Here we gather the calculated distance to the site's neighbours and change in volume per atom of 12 point defects in crystals that contain selenium. Every value was obtained with SevenNet-l3i5+D3(BJ) using SevenNet 0.13.0.

\begin{tabular}{lrrrr}
\hline
crystal & crystal structure & defect & mean distance to neighbours (Å) & change in volume (\%) \\
\hline
InSe & R3m & C-doped, cell of 28 atoms & 2.08 & -3.180 \\
Zn2TeSe & P3m1 & P-doped, cell of 36 atoms & 2.31 & -1.948 \\
Ga2CuAgTe2Se2 & C2 & I-doped, cell of 40 atoms & 2.77 & 0.533 \\
WTeSe & P3m1 & 8.33\% Bi & 2.84 & 0.533 \\
GaCuSe2 & I-42d & 10\% Tl & 2.67 & 1.585 \\
GaIn3Se3S & P3m1 & 8.33\% Sb, −1.5\% biaxial strain in the (0001) plane & 2.64 & 0.047 \\
ZrHf3Se8 & P-3m1 & P-doped, cell of 36 atoms & 2.54 & -0.609 \\
ZrHfSeS3 & P3m1 & P-doped, cell of 24 atoms & 2.55 & -1.106 \\
In2SeS & P-6m2 & 25\% Si, +0.8\% biaxial strain in the (0001) plane & 2.53 & -2.882 \\
Zr2Sn2SeS7 & P3m1 & In-doped, cell of 36 atoms & 2.62 & -0.768 \\
Ga3InSe4 & P3m1 & Si-doped, cell of 32 atoms & 2.40 & -0.805 \\
CdPSe3 & R-3 & 25\% S & 2.27 & 0.098 \\
\hline
\end{tabular}

The distance to the site's neighbours ranges from 2.08 Å for C-doped InSe up to 2.84 Å for WTeSe with 8.33% Bi, so these two crystals mark the smallest and the largest distance to the site's neighbours in the table. A general trend links the two properties, in that a larger distance to the site's neighbours usually comes with a larger change in volume per atom. Compare P-doped ZrHfSeS3 with CdPSe3 with 25% S: P-doped ZrHfSeS3 has the larger distance to the site's neighbours, 2.55 Å against 2.27 Å, while its change in volume per atom of -1.106 % is smaller than the 0.098 % of CdPSe3 with 25% S.